### Calculated maximum atomic spin moment, density of states near the Fermi level and work function of films that contain nickel

Each row of the table is one of 7 films that contain nickel. The columns give the maximum atomic spin moment, density of states near the Fermi level and work function from vdW-DF-cx calculations. SIESTA 5.4.2 was used for all of them. These calculations use structures that were relaxed with PBE.

| crystal | crystal structure | film | max. spin moment of an atom (μB) | DOS within 0.2 eV of the Fermi level (states/eV per atom) | work function (eV) |
|---|---|---|---|---|---|
| Ni2Pd(11-20) | P-3m1 | 4.0 Å | 0.901 | 1.83 | 4.36 |
| NiPd(100) | Pmmn | 8.1 Å | 0.929 | 1.83 | 4.48 |
| Ni3Pt2(001) | C2/m | 8.4 Å | 0.829 | 1.71 | 4.51 |
| NiPt(11-20) | WC type | 9.5 Å | 0.839 | 1.70 | 4.94 |
| CoNiPt(010) | Imm2 | 9.1 Å | 1.949 | 1.34 | 4.83 |
| Fe3Ni2(001) | Immm | 6.7 Å | 2.595 | 1.03 | 3.99 |
| FeNi(11-20) | WC type | 8.8 Å | 3.110 | 1.03 | 4.03 |

The largest maximum atomic spin moment in the table is that of FeNi(11-20). The smallest is that of Ni3Pt2(001). Look at the density of states near the Fermi level and the maximum atomic spin moment side by side. Where the density of states near the Fermi level is higher, the maximum atomic spin moment is mostly smaller. NiPd(100) and NiPt(11-20) do not fit the tendency. NiPd(100) has a higher density of states near the Fermi level (1.83 states/eV per atom, against 1.70 states/eV per atom for NiPt(11-20)). Its maximum atomic spin moment is larger all the same (0.929 μB, against 0.839 μB).